**Crystals of two elements and their band gaps**

We calculate the band gaps of 10 crystals of two elements with r2SCAN+D3(BJ) in GPAW, and the following table reports the results. A relaxation with PBE precedes these calculations and fixes the crystal structures. The column of mean atomic masses follows from the formulas and owes nothing to the calculations.

```
crystal    structure  mean atomic mass (u)  band gap (eV)
CO2              R32                    15           6.49
Si3N4         P6_3/m                    20           4.94
ZnCu       CsCl type                    64           0.00
MgTe     zinc blende                    76           3.03
LiI        rock salt                    67           5.01
Au5Bi            R32                   199           0.00
SiO2             R32                    20           6.29
Ga2O3           C2/m                    37           2.61
Ca3La     Cu3Au type                    65           0.00
GeO2          P3_121                    35           3.85
```

As a rule, though not without exception, the crystals with the larger band gap show the lower mean atomic mass. Compare MgTe with ZnCu. The band gap of MgTe is larger (3.03 eV against 0.00 eV), while its mean atomic mass is higher (76 u against 64 u). For the 4 crystals that contain oxygen, the band gap averages 4.81 eV. The remaining crystals average 2.16 eV.